Effective hole mass and band gap across crystals that contain sulfur

We ran PBE in CP2K 2026.2 on 8 crystals that contain sulfur. What came out is the effective hole mass and band gap you see in the table. The structures weren't relaxed with the same method. That was done beforehand with PBE+D3(BJ). The mean atomic mass is just the formula, worked out. No calculation needed. Band gaps from PBE are usually smaller than measured ones.

```json
[
  {"crystal": "Mo2TeSeS2 (Pm)", "hole mass (mₑ)": 1.00, "mean atomic mass (u)": 77.1, "band gap (eV)": 0.6},
  {"crystal": "TiSn2S6 (P-3m1)", "hole mass (mₑ)": 0.89, "mean atomic mass (u)": 53.1, "band gap (eV)": 0.4},
  {"crystal": "W3MoS8 (P-6m2)", "hole mass (mₑ)": 0.66, "mean atomic mass (u)": 75.3, "band gap (eV)": 0.8},
  {"crystal": "ZrHfS4 (C2/m)", "hole mass (mₑ)": 0.65, "mean atomic mass (u)": 66.3, "band gap (eV)": 0.8},
  {"crystal": "HfSeS (Cm)", "hole mass (mₑ)": 0.57, "mean atomic mass (u)": 96.5, "band gap (eV)": 0.6},
  {"crystal": "PtSnS4 (P2/m)", "hole mass (mₑ)": 0.46, "mean atomic mass (u)": 73.7, "band gap (eV)": 0.7},
  {"crystal": "PtSn2SeS5 (Cm)", "hole mass (mₑ)": 0.43, "mean atomic mass (u)": 74.6, "band gap (eV)": 0.8},
  {"crystal": "HfSn3Se3S5 (Cm)", "hole mass (mₑ)": 0.43, "mean atomic mass (u)": 77.7, "band gap (eV)": 0.3}
]
```

In this set of crystals, the effective hole mass and the mean atomic mass don't show a clear connection.